Formation energy, minimum optical phonon frequency and maximum zone-centre phonon frequency without LO shift in crystals that contain calcium

The formation energy, minimum optical phonon frequency and maximum zone-centre phonon frequency without LO shift of 12 crystals that contain calcium follow. They were calculated with GPAW, using PBEsol.

\begin{tabular}{lrrrr}
\hline
crystal & structure & formation energy (eV/atom) & min. optical phonon at Γ (cm⁻¹) & max. phonon at Γ, no LO shift (cm⁻¹) \\
\hline
CaMgZn4As4 & P2/m & -0.471 & 59 & 233 \\
Ca2NbAlO6 & Fm-3m & -3.039 & -196 & 890 \\
CaAuAs & P6\_3/mmc & -0.882 & -40 & 216 \\
CaCuSe2 & P4/mmm & -0.892 & -53 & 248 \\
CaZnSe2 & P3m1 & -1.091 & 33 & 235 \\
Ca3SbP & Pmm2 & -0.888 & 67 & 273 \\
CaIn3 & Cu3Au type & -0.363 & 77 & 187 \\
CaSn3 & Cu3Au type & -0.455 & 41 & 185 \\
Ca2ZrHfO6 & P4/mmm & -3.225 & -171 & 832 \\
CaZnTeSe & P3m1 & -1.006 & 36 & 236 \\
Ca2PbN2 & I4/mmm & -0.480 & -44 & 516 \\
NaCaAs & P4/nmm & -0.736 & -50 & 237 \\
\hline
\end{tabular}

The highest formation energy belongs to CaIn3, at -0.363 eV/atom. The lowest formation energy belongs to Ca2ZrHfO6, at -3.225 eV/atom. There is a negative tendency. Where the maximum zone-centre phonon frequency without LO shift is higher, the formation energy is mostly lower. An exception: Ca2PbN2 has a higher maximum zone-centre phonon frequency without LO shift than CaZnSe2 (516 cm⁻¹ against 235 cm⁻¹). Its formation energy is higher all the same (-0.480 eV/atom against -1.091 eV/atom). A frequency listed with a minus sign is imaginary. The structure with such a mode is not stable in this form.